The table below lists the density, Fermi velocity and volume per atom of 9 crystals that contain gold, all calculated with BEEF-vdW in VASP.

| crystal | density (g/cm³) | mean Fermi velocity (×10⁵ m/s) | volume per atom (Å³) |
|---|---|---|---|
| AuPt3 (I4/mmm) | 19.641 | 2.8 | 16.53 |
| AuPt (CsCl type) | 18.844 | 4.0 | 17.27 |
| Au3Pt (Cu3Au type) | 18.250 | 6.8 | 17.88 |
| HfAu2 (I4/mmm) | 16.691 | 2.9 | 18.98 |
| NbAu2 (I4/mmm) | 14.875 | 3.3 | 18.12 |
| AuPd (CsCl type) | 14.601 | 4.1 | 17.25 |
| NiAu (CsCl type) | 14.437 | 2.1 | 14.70 |
| AuPd3 (I4/mmm) | 13.029 | 2.1 | 16.45 |
| YAu2 (I4/mmm) | 12.287 | 6.3 | 21.75 |

- The density ranges from 12.287 g/cm³ for YAu2 up to 19.641 g/cm³ for AuPt3.
- Comparing the Fermi velocity with the density across the table, there is no clear pattern.
- For the 3 crystals that contain platinum, the mean density is 18.912 g/cm³. For all the others it is 14.320 g/cm³.